We calculated the maximum atomic spin moment and maximum gap near the Fermi level of 13 point defects in crystals that contain manganese with PBE, using CP2K. The table collects the results. Before these calculations, the structures had been relaxed with PBEsol.

| crystal | crystal structure | defect | max. spin moment of an atom (μB) | max. gap near the Fermi level (eV) |
|---|---|---|---|---|
| Ca2Ti2MnO8 | C2/m | F interstitial, cell of 27 atoms | 2.6 | 1.6 |
| Mn3Zn2O8 | P6_3mc | Al-doped, cell of 26 atoms | 2.8 | 0.8 |
| Y2Mn2O7 | Fd-3m | Y vacancy, cell of 43 atoms | 2.9 | 0.5 |
| CsMnSb | P4/nmm | Bi-doped, cell of 24 atoms | 4.5 | 0.6 |
| MnCdS2 | R3m | Mn vacancy, cell of 27 atoms | 4.5 | 0.5 |
| MnCdSe2 | C2/m | Cd-on-Mn antisite, cell of 32 atoms | 4.6 | 0.3 |
| MnO | R-3m | Li interstitial, cell of 29 atoms | 4.6 | 0.8 |
| MgMn2O4 | Fddd | Sn-doped, cell of 28 atoms | 4.6 | 0.3 |
| MnZnTe2 | P-4m2 | Mn vacancy, cell of 31 atoms | 4.6 | 0.5 |
| CsMnCl3 | R3m | Cs vacancy (site 3 of 3), cell of 29 atoms | 4.7 | 1.7 |
| K6MnSe4 | P6_3mc | Se vacancy (7-fold site), cell of 43 atoms | 4.8 | 0.9 |
| Mg3Mn2O5 | C2/m | Mn-on-Mg antisite (site 2 of 2), cell of 30 atoms | 4.8 | 0.2 |
| KMnF3 | cubic perovskite | Cu-doped, cell of 40 atoms | 4.8 | 1.9 |

The maximum gap near the Fermi level ranges from 0.2 eV for the Mn-on-Mg antisite in Mg3Mn2O5 up to 1.9 eV for Cu-doped KMnF3. Sorting by maximum gap near the Fermi level does not bring the maximum atomic spin moment into any clear order.